Quantum ESPRESSO 7.5 was used with PBEsol for all entries. The table holds distance to the site's neighbours and change in volume per atom. It covers 17 point defects in crystals that contain arsenic.

\begin{tabular}{lrrrr}
\hline
crystal & crystal structure & defect & mean distance to neighbours (Å) & change in volume (\%) \\
\hline
ZnCdAsI & R3m & Al-doped, cell of 28 atoms & 2.38 & 0.73 \\
TaNb3Sb2As2 & Pmm2 & 16.7\% W & 2.72 & -1.04 \\
Al3Sb2As & P3m1 & 12.5\% Ge & 2.46 & -1.91 \\
B6As & R-3m & Se-doped, cell of 28 atoms & 2.00 & 0.55 \\
In5As4P & R3m & 25\% Ge & 2.66 & 0.26 \\
B3As2P & Imm2 & Se-doped, cell of 30 atoms & 2.10 & 0.12 \\
TaNb3As2P2 & Pmm2 & 25\% Si & 2.57 & -0.44 \\
InAs & I-4m2 & 12.5\% Cd, −1.5\% biaxial strain in the (001) plane & 2.59 & -0.43 \\
Al2Ga3As4P & R3m & 25\% S & 2.38 & -0.58 \\
In4SbAs3 & R3m & 25\% Cd & 2.75 & -1.71 \\
LaAsTe & Pnma & 25\% Se & 2.54 & 1.22 \\
Al2Ga2AsN3 & Pm & 16.7\% C & 1.99 & -0.06 \\
Ga2AsP & Cm & 16.7\% Sn & 2.61 & 5.00 \\
AlInAsP & Pmm2 & Ge-doped, cell of 24 atoms & 2.42 & 0.37 \\
Cu2AuAsS4 & P-42m & P-doped, cell of 32 atoms & 2.11 & -1.27 \\
Nb2AsP & Cm & 16.7\% Hf & 2.62 & 2.03 \\
Ga3In2As4P & R3m & Sn-doped, cell of 30 atoms & 2.66 & 2.23 \\
\hline
\end{tabular}

In this set, the distance to the site's neighbours does not follow the change in volume per atom in any clear way. Group the crystals by whether they contain indium. The 5 that do average 2.62 Å in distance to the site's neighbours. The others average 2.37 Å. Among these crystals, In4SbAs3 with 25% Cd has the largest distance to the site's neighbours. Al2Ga2AsN3 with 16.7% C has the smallest one.